**Summary of transverse speed of sound, mean nearest-neighbour distance, shear modulus and longitudinal speed of sound across crystals of space group P2_1/c**

The table lists transverse speed of sound, mean nearest-neighbour distance, shear modulus and longitudinal speed of sound for 10 crystals of space group P2_1/c, calculated with MACE-MPA-0 in MACE 0.3.16.

```json
[
  {"crystal": "HfTaO4", "transverse speed of sound (km/s)": 2.570, "mean nearest-neighbour distance (Å)": 2.05, "shear modulus (GPa)": 62.72, "longitudinal speed of sound (km/s)": 5.618},
  {"crystal": "TiNbO4", "transverse speed of sound (km/s)": 3.838, "mean nearest-neighbour distance (Å)": 2.01, "shear modulus (GPa)": 72.22, "longitudinal speed of sound (km/s)": 7.657},
  {"crystal": "HfNbO4", "transverse speed of sound (km/s)": 3.135, "mean nearest-neighbour distance (Å)": 2.07, "shear modulus (GPa)": 72.76, "longitudinal speed of sound (km/s)": 6.402},
  {"crystal": "LaAgTeS", "transverse speed of sound (km/s)": 1.861, "mean nearest-neighbour distance (Å)": 2.69, "shear modulus (GPa)": 22.70, "longitudinal speed of sound (km/s)": 3.582},
  {"crystal": "VWO4", "transverse speed of sound (km/s)": 3.117, "mean nearest-neighbour distance (Å)": 1.99, "shear modulus (GPa)": 68.91, "longitudinal speed of sound (km/s)": 5.829},
  {"crystal": "HfZn2SnO6", "transverse speed of sound (km/s)": 3.314, "mean nearest-neighbour distance (Å)": 2.05, "shear modulus (GPa)": 83.07, "longitudinal speed of sound (km/s)": 6.168},
  {"crystal": "HfVO4", "transverse speed of sound (km/s)": 3.684, "mean nearest-neighbour distance (Å)": 1.97, "shear modulus (GPa)": 95.42, "longitudinal speed of sound (km/s)": 6.996},
  {"crystal": "TaRuS4", "transverse speed of sound (km/s)": 3.003, "mean nearest-neighbour distance (Å)": 2.39, "shear modulus (GPa)": 60.94, "longitudinal speed of sound (km/s)": 5.782},
  {"crystal": "Y2Si2O7", "transverse speed of sound (km/s)": 3.916, "mean nearest-neighbour distance (Å)": 1.76, "shear modulus (GPa)": 60.14, "longitudinal speed of sound (km/s)": 7.250},
  {"crystal": "TaVO4", "transverse speed of sound (km/s)": 3.617, "mean nearest-neighbour distance (Å)": 1.99, "shear modulus (GPa)": 92.86, "longitudinal speed of sound (km/s)": 6.771}
]
```

The transverse speed of sound is highest for Y2Si2O7 and lowest for LaAgTeS, at 3.916 km/s and 1.861 km/s. Where the transverse speed of sound is higher, the longitudinal speed of sound is higher in most cases. The comparison between HfZn2SnO6 and HfNbO4 breaks the pattern. The transverse speed of sound is 3.314 km/s for HfZn2SnO6 and 3.135 km/s for HfNbO4, but the longitudinal speed of sound of HfZn2SnO6, 6.168 km/s, is lower than the 6.402 km/s found for HfNbO4. Along HfVO4 3.684 km/s, HfNbO4 3.135 km/s, HfTaO4 2.570 km/s, one element moves down its group and the transverse speed of sound falls at each step.